Crystals of space group P4/mmm: maximum atomic spin moments

This page collects 13 crystals of space group P4/mmm together with their maximum atomic spin moments, which we calculated with PBEsol using FLEUR MaX-R8.1. Note on the columns: the mean atomic mass follows from the formula alone and does not depend on the calculations.

```
crystal   max. spin moment of an atom (μB)  mean atomic mass (u)
EuPb3                                6.753                   193
MnCuTe2                              3.865                    93
MnHg3                                3.849                   164
MnFePd6                              3.750                    94
MnNi3Pt2                             3.207                   104
FePd                                 2.912                    81
Fe6CoPt5                             2.842                   114
FeNi6Pd                              2.793                    64
Fe9Pd2Pt                             2.716                    76
CoPt                                 1.861                   127
Ni3Pd                                0.729                    71
Ni4Cu5Pt                             0.227                    75
Al2Ni9Ge                             0.177                    55
```

Looking at the maximum atomic spin moment, the values span from 0.177 μB for Al2Ni9Ge to 6.753 μB for EuPb3. On the whole, the mean atomic mass follows the maximum atomic spin moment: where the maximum atomic spin moment is larger, the mean atomic mass tends to be higher too. The tendency does not hold for MnCuTe2 and CoPt. Although the maximum atomic spin moment of MnCuTe2 is larger (3.865 μB against 1.861 μB), its mean atomic mass is lower than that of CoPt (93 u against 127 u). A similar maximum atomic spin moment does not guarantee a similar mean atomic mass, as MnCuTe2 and MnHg3 show. Their maximum atomic spin moment values are 3.865 μB and 3.849 μB, but their mean atomic mass values are 93 u and 164 u. If we separate out the 5 crystals that contain nickel, their mean maximum atomic spin moment is 1.427 μB, against 3.569 μB for the remainder of the table.